**Films that contain selenium and their computed band gap and mean nearest-neighbour distance**

The values of band gap and mean nearest-neighbour distance below were calculated, not measured. They cover 14 films that contain selenium and were obtained with PBE in VASP.

| crystal | crystal structure | film | band gap (eV) | mean nearest-neighbour distance (Å) |
|---|---|---|---|---|
| Mg4Te3Se(010) | Cm | 9.0 Å | 2.54 | 2.666 |
| MgZn3SeS3(11-20) | R3m | 9.9 Å | 2.29 | 2.346 |
| Zn2SeS(11-20) | R3m | 5.9 Å | 2.15 | 2.336 |
| Pb2SeS(11-20) | P3m1 | 7.6 Å | 1.66 | 2.767 |
| Bi2SeO2(101) | I4/mmm | 11.2 Å | 1.32 | 2.367 |
| ZnHg2Te2Se(100) | I-4m2 | 4.5 Å | 1.13 | 2.628 |
| Ti3Se2O4(001) | – | 7 Å, Se at the surface | 0.63 | 2.056 |
| CuAgGeSe3(010) | Cm | 8.2 Å | 0.60 | 2.407 |
| CuSe2(110) | Pa-3 | 4.4 Å | 0.32 | 2.361 |
| Sb4Te3Se3(110) | C2/m | 10.5 Å | 0.00 | 2.779 |
| CoPtSeO(11-20) | R3m | 4.7 Å | 0.00 | 2.020 |
| Sb2Te2Se(010) | Cm | 6.3 Å | 0.00 | 2.782 |
| RuTeSe(100) | Pmn2_1 | 3.9 Å | 0.00 | 2.403 |
| Cu2GeSe3(010) | Imm2 | 17.8 Å | 0.00 | 2.392 |

A similar mean nearest-neighbour distance does not mean a similar band gap. Pb2SeS(11-20) and Sb2Te2Se(010) have 2.767 Å and 2.782 Å, but 1.66 eV and 0.00 eV. The mean nearest-neighbour distance and the band gap show no clear relation in this table. For the 3 crystals that contain sulfur, the mean band gap is 2.03 eV. For the rest it is 0.59 eV.